### Properties of crystals that contain oxygen: band gap and volume per atom

This table contains band gap and volume per atom of 12 crystals that contain oxygen, computed at the PBEsol+D3(BJ) level with SIESTA 5.4.2. Values of mean atomic mass are taken from the formula and were not calculated.

```
crystal	structure	band gap (eV)	volume per atom (Å³)	mean atomic mass (u)
Ca8Bi4SO	Cmmm	0.779	26.954	86.04
Li3SbO4	P-43m	3.321	19.034	25.82
NaTlO2	R-3m	0.682	13.228	64.84
Mg2ZnCdO4	Cm	1.383	12.671	36.30
Mg3ZnO4	P-43m	2.679	11.877	25.29
MgZnO2	Pmn2_1	1.952	11.724	30.42
Ca3AsPO8	R3m	4.246	11.647	27.24
ZnCdC2O6	R-3	3.415	10.230	29.78
MgZn7O8	Fm-3m	1.363	9.363	38.12
ZnH2SO5	P-1	4.664	9.232	19.94
Al2O3	R-3	5.875	8.885	20.39
SiO2	I4_1/amd	6.120	8.582	20.03
```

Crystals with a larger band gap mostly have a smaller volume per atom. An exception is seen for Li3SbO4 and MgZn7O8: Li3SbO4 has the larger band gap of the two (3.321 eV against 1.363 eV), yet its volume per atom is larger (19.034 Å³ against 9.363 Å³).